# Elastic constant C33 and minimum optical phonon frequency across crystals that contain zirconium

The table lists 14 crystals that contain zirconium with their elastic constant C33 and minimum optical phonon frequency. I calculated all values with PBEsol in the unnamed code.

```
crystal	structure	C33 (GPa)	min. optical phonon at Γ (cm⁻¹)
ZrHfTiGeO8	I-4	327.77	136.20
Zr2TaSiC4	P3m1	303.32	52.68
ScZrTaO6	P4_2nm	449.53	62.34
ZrNbRuC	P-6m2	416.34	48.59
ZrTi2WC4	I-4m2	627.33	178.65
Zr2HfAlN4	I-4m2	578.32	68.33
Zr4P4C	I4/mmm	99.90	28.47
ZrTi2VN4	P4/mmm	582.15	143.91
ZrNb2WN4	P3m1	564.30	90.09
BaNaZr2O6	P4/mmm	319.73	-54.64
ZrTiVN3	I4mm	514.85	165.09
ZrHfAlN3	I4mm	506.04	96.27
Li5ZrAs2N	P4/mmm	212.72	-105.37
ZrHf2TiN4	P4mm	597.41	114.91
```

Of all entries, ZrTi2WC4 shows the highest elastic constant C33, 627.33 GPa. At the other end is Zr4P4C, with 99.90 GPa. Crystals with a higher minimum optical phonon frequency mostly have a higher elastic constant C33 as well, though not in every case.

Compare ZrHfTiGeO8 with Zr2HfAlN4: ZrHfTiGeO8 has the higher minimum optical phonon frequency (136.20 cm⁻¹ versus 68.33 cm⁻¹), but an elastic constant C33 (327.77 GPa) that is lower than that of Zr2HfAlN4 (578.32 GPa). The crystals that contain titanium, 5 in number, average 529.90 GPa in elastic constant C33, while the rest average 383.36 GPa. Reading the table: frequencies below zero stand for imaginary modes, and a structure with such a mode is not stable in this form.